For 11 point defects in crystals that contain zirconium, the table reports the change in volume per atom and density of states near the Fermi level. All entries come from PBEsol calculations that we run in the unnamed plane-wave code.

\begin{tabular}{lrrrr}
\hline
crystal & crystal structure & defect & change in volume (\%) & DOS within 0.4 eV of the Fermi level (states/eV per atom) \\
\hline
Zr5Te4 & I4/m & 6.67\% Ta & -0.98 & 0.6 \\
Zr2Hf3N5 & R-3m & 25\% Sc & -0.59 & 0.3 \\
ZrHfTi2N4 & I-4m2 & V-doped, cell of 32 atoms & -0.38 & 0.4 \\
ZrTa6C7 & R-3m & 5.56\% Mo & -0.33 & 0.3 \\
ZrHf5CN5 & Cm & O-doped, cell of 48 atoms & -0.25 & 0.3 \\
ZrAl3 & I4/mmm & Hf-doped, cell of 32 atoms & -0.23 & 0.3 \\
ZrMoN2 & P-6m2 & 25\% W & 0.04 & 0.4 \\
ZrTiSi4 & Amm2 & As-doped, cell of 30 atoms & 0.74 & 0.3 \\
ZrTiCu2 & Cm & Ag-doped, cell of 24 atoms & 1.60 & 1.1 \\
ZrNi3 & P6\_3/mmc & Al-doped, cell of 24 atoms & 1.87 & 0.5 \\
Zr2Ti3N5 & R-3m & Bi-doped, cell of 40 atoms & 1.96 & 0.4 \\
\hline
\end{tabular}

Of all entries, Bi-doped Zr2Ti3N5 shows the largest change in volume per atom, at 1.96 %, while Zr5Te4 with 6.67% Ta shows the smallest change in volume per atom, at -0.98 %. The change in volume per atom and the density of states near the Fermi level show no clear relation in this table. The 4 crystals that contain titanium have a mean change in volume per atom of 0.98 %, and the remaining ones a mean change in volume per atom of -0.07 %.